A look at density and longitudinal speed of sound in crystals that contain scandium

What follows are the calculated density and longitudinal speed of sound of 12 crystals that contain scandium. The method was PET-OMat-S+D3(BJ), and the program was UPET. The mean atomic mass is not a computed result. It follows directly from each formula.

| crystal | structure | mean atomic mass (u) | density (g/cm³) | longitudinal speed of sound (km/s) |
|---|---|---|---|---|
| YScN2 | I4_1/amd | 40.5 | 5.23 | 8.25 |
| Y2ScGaN4 | C2/m | 43.6 | 5.81 | 7.15 |
| ScAlIn2N4 | P2/m | 44.7 | 6.60 | 7.26 |
| ScCd2CuS4 | I-42m | 57.7 | 4.23 | 4.49 |
| YScIn2N4 | Pmm2 | 52.4 | 6.82 | 6.62 |
| ScHO2 | Pa-3 | 19.5 | 3.66 | 8.81 |
| Y3Sc2InN6 | P2/m | 46.3 | 5.88 | 7.43 |
| Sc2Al2GaInN6 | Cm | 34.4 | 4.52 | 7.27 |
| Sc4CdAs4S | R3m | 62.4 | 3.81 | 4.10 |
| Sc6AlInN8 | Pm | 32.7 | 4.91 | 8.93 |
| ScAl2InN4 | P4/mmm | 33.7 | 5.41 | 8.65 |
| Sc2AlGaN4 | P4/mmm | 30.3 | 4.91 | 9.20 |

The longitudinal speed of sound and the mean atomic mass mostly pull in opposite directions. A higher longitudinal speed of sound usually comes with a lower mean atomic mass. Y3Sc2InN6 and Y2ScGaN4 break the pattern. The longitudinal speed of sound of Y3Sc2InN6, 7.43 km/s, is higher than the 7.15 km/s of Y2ScGaN4. Even so, its mean atomic mass is higher: 46.3 u against 43.6 u. The longitudinal speed of sound spans a range from 4.10 km/s for Sc4CdAs4S to 9.20 km/s for Sc2AlGaN4. Among the crystals, 9 contain nitrogen. Their mean longitudinal speed of sound is 7.86 km/s, compared with 5.80 km/s for the others.